Calculations with CP2K 2026.2 at the optB88-vdW level yielded the density and minimum direct gap reported below for 9 crystals that contain titanium. The column of mean atomic masses is derived from the formulas and is not a result of the calculations.

```
crystal	structure	mean atomic mass (u)	density (g/cm³)	minimum direct gap (eV)
TiO2	P6_222	26.6	2.22	3.4
TiSnS4	P-3m1	49.1	3.78	0.5
TiSn2S6	P-3m1	53.1	3.95	0.5
TiGe	zinc blende	60.2	3.99	0.3
TiSi3O8	C2/m	21.7	4.17	1.7
SrCaTi2O6	I-42m	31.9	4.50	2.1
BaSrTi2O6	P4mm	41.7	5.42	2.3
BaSrTi2O6	Fm-3m	41.7	5.47	1.7
BaTiO3	P6_3/mmc	46.6	5.71	1.7
```

The minimum direct gap ranges from 0.3 eV for TiGe to 3.4 eV for TiO2. The mean atomic mass tends to decrease as the minimum direct gap increases, so that crystals whose minimum direct gap is larger mostly show a lower mean atomic mass. For BaSrTi2O6 (P4mm) and TiSi3O8 the tendency does not hold. With 2.3 eV, the minimum direct gap of BaSrTi2O6 (P4mm) is larger than the 1.7 eV of TiSi3O8, yet its mean atomic mass, 41.7 u, is higher than 21.7 u.